We calculate the band gaps of 13 crystals that contain indium with LDA, running VASP 6.6.1, and collect the results in this table. We take the crystal structures from relaxations carried out with PBEsol. The calculations do not produce the mean atomic mass. We compute it from the formula.

| crystal | structure | mean atomic mass (u) | band gap (eV) |
|---|---|---|---|
| ScInSi2O7 | C2 | 29.8 | 3.572 |
| InAgO | Cmme | 79.6 | 0.000 |
| AlIn3AsP3 | Aem2 | 67.4 | 0.753 |
| GaIn6P7 | R3m | 69.7 | 0.360 |
| Al2In3N5 | Imm2 | 46.8 | 0.762 |
| ScAl2InO6 | P2_1/c | 31.0 | 2.567 |
| Zr12AlInCo2Sb2 | P-6 | 88.8 | 0.000 |
| InAlN2 | P3m1 | 42.5 | 1.008 |
| ScInN2 | P-4m2 | 46.9 | 1.275 |
| AlGaIn2P4 | Cm | 56.3 | 0.864 |
| Cr4InAuSe8 | F-43m | 82.3 | 0.000 |
| GaIn3Sb3P | Pmm2 | 101.3 | 0.000 |
| GaInTeSe | Pbcm | 97.8 | 0.000 |

For the 3 crystals that contain scandium, the band gap averages 2.471 eV, compared with 0.375 eV for the rest. As a rule, though not without exceptions, the mean atomic mass is lower where the band gap is larger. ScInN2 breaks the pattern relative to Al2In3N5. Its band gap is larger (1.275 eV against 0.762 eV), while its mean atomic mass is higher (46.9 u against 46.8 u).